The table below lists the maximum zone-centre phonon frequency without LO shift, lattice parameter a and minimum optical phonon frequency of 18 crystals of space group R3c that contain oxygen, all calculated with PET-OMat-S in UPET 0.3.1.

| crystal | max. phonon at Γ, no LO shift (cm⁻¹) | a (Å) | min. optical phonon at Γ (cm⁻¹) |
|---|---|---|---|
| MgSiO3 | 813.03 | 4.8858 | 260.1 |
| ScAlO3 | 681.30 | 5.1083 | 228.3 |
| MgTiO3 | 766.24 | 5.1160 | 225.7 |
| TiAlO3 | 642.43 | 5.0365 | 204.3 |
| MgSnO3 | 641.16 | 5.3113 | 176.4 |
| CrRuO3 | 541.40 | 5.1313 | 159.2 |
| MnGeO3 | 681.09 | 5.2179 | 155.0 |
| CrInO3 | 612.11 | 5.3382 | 141.3 |
| LiNbO3 | 851.33 | 5.2040 | 140.2 |
| MnSnO3 | 627.87 | 5.4631 | 139.7 |
| MnPtO3 | 551.80 | 5.3732 | 138.9 |
| ZrMnO3 | 709.53 | 5.4550 | 133.4 |
| ZnSiO3 | 789.93 | 4.9065 | 105.0 |
| BiFeO3 | 620.19 | 5.6356 | 85.8 |
| RuBiO3 | 527.06 | 5.8009 | 80.8 |
| AlBiO3 | 697.08 | 5.4176 | 79.6 |
| ScBiO3 | 627.96 | 5.7721 | 78.1 |
| TiInO3 | 612.80 | 5.4857 | -155.4 |

RuBiO3 has the largest lattice parameter a here, 5.8009 Å, while MgSiO3 has the smallest lattice parameter a, 4.8858 Å. The minimum optical phonon frequency and the lattice parameter a mostly move in opposite directions here. The tendency does not hold everywhere. Compare MgSnO3 and ZnSiO3: the minimum optical phonon frequency is 176.4 cm⁻¹ for MgSnO3 and 105.0 cm⁻¹ for ZnSiO3, while the lattice parameter a is 5.3113 Å for MgSnO3 and 4.9065 Å for ZnSiO3, so the lattice parameter a of MgSnO3 is larger.

In the table, a negative phonon frequency stands for an imaginary one. An imaginary frequency means that the structure is not stable in this form.